# Table of maximum zone-centre phonon frequency without LO shift, mean nearest-neighbour distance and density for crystals that contain sulfur

Here we look at 17 crystals that contain sulfur. Their maximum zone-centre phonon frequency without LO shift, mean nearest-neighbour distance and density were calculated with MACE-MPA-0 in MACE and are given in the table. The mean atomic mass in the table is not a result of the calculations. It follows directly from the formula.

| crystal | max. phonon at Γ, no LO shift (cm⁻¹) | mean nearest-neighbour distance (Å) | mean atomic mass (u) | density (g/cm³) |
|---|---|---|---|---|
| Sc2ZrS2N2 (P-6m2) | 585.8 | 2.361 | 39 | 3.82 |
| Li2NbOsS6 (R-3) | 390.1 | 2.392 | 49 | 4.54 |
| Mg2ZnHgS4 (Cm) | 351.2 | 2.419 | 55 | 4.25 |
| GaCdS2Cl (P2/m) | 356.1 | 2.495 | 56 | 3.85 |
| Rb4VS4 (P-43m) | 350.0 | 2.725 | 58 | 2.96 |
| TaNb3S8 (Cmmm) | 371.9 | 2.431 | 60 | 4.85 |
| LaCu3S3 (R-3) | 298.9 | 2.430 | 61 | 5.29 |
| Ga2Cu2TeS3 (C2) | 299.5 | 2.359 | 61 | 4.78 |
| MnGe3Se2S2 (Imm2) | 207.8 | 2.612 | 62 | 4.95 |
| La3Y3TaNbS14 (P1) | 421.7 | 2.566 | 64 | 4.45 |
| EuZnS2 (R-3m) | 262.6 | 2.704 | 70 | 5.58 |
| Ag2SnBiAsS6 (P312) | 263.1 | 2.678 | 74 | 5.44 |
| Cd6SeS5 (Cm) | 270.8 | 2.582 | 76 | 4.69 |
| ZrPbS3 (P4mm) | 397.4 | 2.533 | 79 | 4.87 |
| SnAs2Te2S2 (I-4m2) | 254.8 | 2.720 | 84 | 5.42 |
| Zn5Te4S (R3m) | 273.4 | 2.586 | 87 | 5.16 |
| Cd7Se5S2 (R-3m) | 219.7 | 2.827 | 89 | 6.47 |

Of the crystals in the table, Cd7Se5S2 has the highest density, at 6.47 g/cm³, and Rb4VS4 has the lowest density, at 2.96 g/cm³. As a rule of thumb for this table, the density is higher in crystals whose mean atomic mass is higher. Cd6SeS5 and LaCu3S3 go against this. Although Cd6SeS5 has the higher mean atomic mass of the two, 76 u against 61 u, its density is lower, 4.69 g/cm³ against 5.29 g/cm³. The comparison between Cd6SeS5 and LaCu3S3 is settled by volume. With 26.93 Å³ per atom against 19.11 Å³, the atoms of Cd6SeS5 are spread out enough that, despite their greater mass, its density ends up lower, since density is the mean atomic mass divided by the volume per atom. Likewise, La3Y3TaNbS14 has a higher mean atomic mass than TaNb3S8 (64 u and 60 u, respectively), while its density is lower (4.45 g/cm³ against 4.85 g/cm³). Although the atoms of La3Y3TaNbS14 are heavier, it is the less dense of the two because they take up more room, with a volume per atom of 23.87 Å³ against 20.42 Å³ for TaNb3S8. Density is the mean atomic mass divided by the volume per atom, so the extra room outweighs the extra mass. Taking only the 3 crystals that contain selenium, we get a mean density of 5.37 g/cm³. The other crystals give 4.66 g/cm³.